The calculations used SevenNet-l3i5 as implemented in SevenNet 0.13.0. They were carried out for 10 crystals of four elements. The table gives the resulting elastic constant C13, volume per atom and elastic constant C11. Mean atomic masses come from the formulas alone. No calculation was needed for them.

```
crystal      structure  C13 (GPa)  mean atomic mass (u)  volume per atom (Å³)  C11 (GPa)
CdPbSeS            R3m      32.04                 107.7                  25.3      75.20
Zr4Ti4ZnAg3       I4mm      99.01                  78.8                  19.1     138.13
YGaIn2N4           I-4     119.70                  55.5                  15.4     169.55
Sc2Ga2SbN5       I-4m2     120.49                  42.1                  14.1     209.83
LaFe2RuO6           R3     103.71                  44.8                  12.1     214.75
SrCaRu2O6       P4/mmm     114.72                  42.6                  12.4     226.96
Mg2Al3InO8        R-3m      93.33                  26.6                  10.6     285.04
ScAlIn2O6          R-3      66.15                  39.8                  11.6     315.02
Zr3WMo2N6         P3m1     204.39                  61.1                  11.3     373.34
Hf2Ta3NbN6       P-6m2     201.63                  89.7                  11.1     478.25
```

The table shows a tendency. A higher elastic constant C11 usually comes with a smaller volume per atom. Zr3WMo2N6 does not fit this pattern when set beside Mg2Al3InO8. Its elastic constant C11 is higher, 373.34 GPa against 285.04 GPa. Its volume per atom is larger, 11.3 Å³ against 10.6 Å³. No crystal in the table exceeds the elastic constant C11 of Hf2Ta3NbN6, which is 478.25 GPa. None falls below that of CdPbSeS, which is 75.20 GPa.